## Crystals of four elements compared by mean nearest-neighbour distance, effective electron mass and minimum direct gap

For 11 crystals of four elements, the table gives the mean nearest-neighbour distance, effective electron mass and minimum direct gap that SCAN calculations in GPAW yield.

| crystal | mean nearest-neighbour distance (Å) | electron mass (mₑ) | minimum direct gap (eV) |
|---|---|---|---|
| Si2Sn2SO7 (Cm) | 1.733 | 0.33 | 1.6 |
| Hf2Si2SO7 (Cm) | 1.746 | 1.60 | 4.2 |
| KAsCO (R3m) | 1.747 | 0.69 | 3.5 |
| Zr2Si2SO7 (Cm) | 1.749 | 1.76 | 3.6 |
| GaBAsP (Pmm2) | 2.149 | 0.26 | 0.7 |
| CaTaNO2 (P4/mmm) | 2.152 | 0.40 | 0.8 |
| Zn2Be2SeS3 (P3m1) | 2.195 | 0.39 | 2.8 |
| AlGa2InAs4 (P-4m2) | 2.483 | 0.05 | 0.7 |
| Al2GaInSb4 (Cm) | 2.668 | 0.05 | 0.5 |
| Cs2AgBiBr6 (Fm-3m) | 3.044 | 0.29 | 2.5 |
| KSr2AsBr2 (P-6m2) | 3.189 | 0.28 | 0.9 |

The minimum direct gap and the effective electron mass tend to rise together: a larger minimum direct gap usually comes with a larger effective electron mass. Cs2AgBiBr6 runs against this tendency: its minimum direct gap is larger than that of CaTaNO2 (2.5 eV against 0.8 eV), yet its effective electron mass is smaller (0.29 mₑ against 0.40 mₑ).